## Calculated elastic constant C44 and transverse speed of sound: crystals that contain tantalum

18 crystals that contain tantalum, elastic constant C44 and transverse speed of sound. All values calculated with PBEsol in the unnamed code.

```
crystal              C44 (GPa)  transverse speed of sound (km/s)
LiTa2AgSe6 (R3)          15.46                             1.595
TaAg4 (I4/m)             56.85                             1.809
Li2TaNbO6 (P4/m)         68.85                             4.266
TaVW2 (P4/mmm)           73.41                             2.269
TaGa3 (I4/mmm)           77.37                             2.876
TaMo2 (P4/mmm)           90.56                             2.891
Ta2Al5Ru (P4/mmm)        92.29                             3.140
Ta2Ni (I4/mcm)           94.55                             2.433
TaAl3 (I4/mmm)          109.87                             3.964
Ta2Al3Pt (P6_3/mmc)     111.61                             3.149
TaNbC2 (P-6)            131.84                             2.880
TaAlCoCu (P4mm)         132.23                             2.868
TaAlC2 (P4/mmm)         164.60                             4.388
Ti3TaC4 (Pm-3m)         190.04                             5.264
TaNb3N4 (P-6m2)         216.22                             4.574
Ta2W3C5 (P-6m2)         216.84                             3.901
TaB2 (P6/mmm)           232.86                             4.141
TaNb3C4 (R-3m)          261.10                             4.804
```

Transverse speed of sound ranges from 1.595 km/s for LiTa2AgSe6 to 5.264 km/s for Ti3TaC4. Crystals with a higher transverse speed of sound mostly have a higher elastic constant C44 as well.

Against the tendency: transverse speed of sound 4.266 km/s for Li2TaNbO6 and 2.868 km/s for TaAlCoCu, elastic constant C44 68.85 GPa and 132.23 GPa. The elastic constant C44 of Li2TaNbO6 is thus lower despite its higher transverse speed of sound. The mean transverse speed of sound is 4.247 km/s among the 5 crystals that contain carbon and 3.075 km/s among the others.